### Results for films with (010) faces: band gap and ionisation energy

The table lists the band gap and ionisation energy of 18 films with (010) faces, calculated with HSE06@PBE in GPAW. The geometries came from an earlier relaxation with PBEsol.

| crystal | crystal structure | film | band gap (eV) | ionisation energy (eV) |
|---|---|---|---|---|
| Sr3As4(010) | Fdd2 | 4.4 Å | 1.673 | 3.77 |
| YGa2InN4(010) | – | 12 Å, Y at the surface | 1.656 | 3.78 |
| TaNO(010) | P2_1/c | 7.5 Å | 1.724 | 3.96 |
| SiGe5(010) | Imm2 | 18.0 Å, H-capped | 1.175 | 4.63 |
| Li3AuS2(010) | Ibam | 5.6 Å | 3.106 | 4.78 |
| Ge5Te4S(010) | Cm | 8.2 Å | 1.038 | 4.83 |
| SiGe(010) | Imm2 | 7.9 Å, H-capped | 1.802 | 4.92 |
| Cs2HfS3(010) | P2_1/m | 7.7 Å | 3.624 | 4.99 |
| GaIn2AsP2(010) | Imm2 | 6.1 Å | 0.977 | 5.24 |
| Al2B3P5(010) | Cm | 5.1 Å | 0.739 | 5.46 |
| ZnCd3HgTe5(010) | Cm | 6.8 Å | 2.086 | 5.57 |
| Si2CN4(010) | P2_1/m | 4.1 Å | 2.004 | 6.42 |
| K4SeC4S3N4(010) | – | 13 Å, Se at the surface | 5.144 | 6.55 |
| MgCd3Se2S2(010) | Cm | 4.2 Å | 3.186 | 6.64 |
| Li3Al2GaO6(010) | C2/m | 4.3 Å | 4.052 | 6.74 |
| GaAuO3(010) | Cc | 18.8 Å | 2.730 | 7.30 |
| LiBeBO3(010) | P-1 | 11.9 Å | 6.307 | 7.47 |
| Ge2N2O(010) | Cc | 5.4 Å | 3.908 | 7.81 |

Across the table, the band gap ranged from 0.739 eV for Al2B3P5(010) to 6.307 eV for LiBeBO3(010). The band gap mostly rose with the ionisation energy across the table.

Al2B3P5(010) (ionisation energy 5.46 eV, band gap 0.739 eV) and TaNO(010) (ionisation energy 3.96 eV, band gap 1.724 eV) did not fit: the crystal with the higher ionisation energy had the smaller band gap. The mean band gap was 4.488 eV for the 3 crystals that contain lithium and 2.231 eV for all other entries.